**Table of work function, surface energy and mean nearest-neighbour distance for films that contain nickel**

This table holds 12 films that contain nickel. For each one it gives the work function, surface energy and mean nearest-neighbour distance, as calculated with r2SCAN in VASP.

```
crystal         crystal structure    film  work function (eV)  surface energy (J/m²)  mean nearest-neighbour distance (Å)
HfCoNiSi2(100)             P4/nmm   7.4 Å                4.64                   2.62                                 2.31
Ni2B(101)                  I4/mcm   8.0 Å                4.86                   2.49                                 2.04
Zr2Ni(101)                 I4/mcm   8.0 Å                3.48                   1.86                                 2.61
NiP2(001)                    C2/c  12.1 Å                5.09                   1.84                                 2.18
Al3NiPtRh(110)               P4mm   4.1 Å                5.00                   1.73                                 2.51
Al3NiPt(11-20)               P3m1   4.1 Å                4.80                   1.71                                 2.46
Mg4Ni3(001)                  C2/m   5.3 Å                4.03                   1.26                                 2.43
Al2Ni(100)                   C2/m   6.4 Å                4.58                   1.15                                 2.54
Ni3Sn4(001)                  C2/m  15.0 Å                4.37                   0.99                                 2.56
NiAs2(001)                   Pnnm   3.6 Å                5.32                   0.98                                 2.27
NiAuSn(001)                I4/mmm   6.3 Å                4.56                   0.69                                 2.65
NiS(11-20)              NiAs type   3.4 Å                5.06                   0.18                                 2.21
```

Of all crystals here, HfCoNiSi2(100) has the highest surface energy. Its value is 2.62 J/m². The lowest surface energy belongs to NiS(11-20), with 0.18 J/m². We see no clear link between the surface energy and the mean nearest-neighbour distance in these data.